**Zirconium vacancies and their outward shift of the neighbours and maximum shift of a host atom**

We calculated the outward shift of the neighbours and maximum shift of a host atom of 8 zirconium vacancies with EAM, using LAMMPS 22 Jul 2025, and collected the results in the table.

```
crystal	crystal structure	defect	mean outward shift of neighbours (Å)	max. shift of a host atom (Å)
ZrW2	cubic Laves	Zr vacancy, cell of 23 atoms	0.01	0.01
ZrMo2	cubic Laves	Zr vacancy, cell of 23 atoms	0.01	0.01
Zr	P6/mmm	Zr vacancy (14-fold site), cell of 35 atoms	-0.01	0.05
ZrAl2	P6_3/mmc	Zr vacancy, cell of 35 atoms	-0.02	0.07
ZrNi5	F-43m	Zr vacancy, cell of 23 atoms	-0.02	0.03
ZrNi2	cubic Laves	Zr vacancy, cell of 23 atoms	-0.03	0.14
ZrNi3	P6_3/mmc	Zr vacancy, cell of 23 atoms	-0.11	0.17
ZrAl3	I4/mmm	Zr vacancy, cell of 35 atoms	-0.12	0.67
```

There is a clear tendency in the table. Crystals whose outward shift of the neighbours is larger usually have a maximum shift of a host atom that is smaller. Not every pair follows this. For the Zr vacancy in Zr and the Zr vacancy in ZrNi5 the outward shift of the neighbours is -0.01 Å and -0.02 Å, and the maximum shift of a host atom is 0.05 Å and 0.03 Å, so the Zr vacancy in Zr has the larger outward shift of the neighbours but the larger maximum shift of a host atom.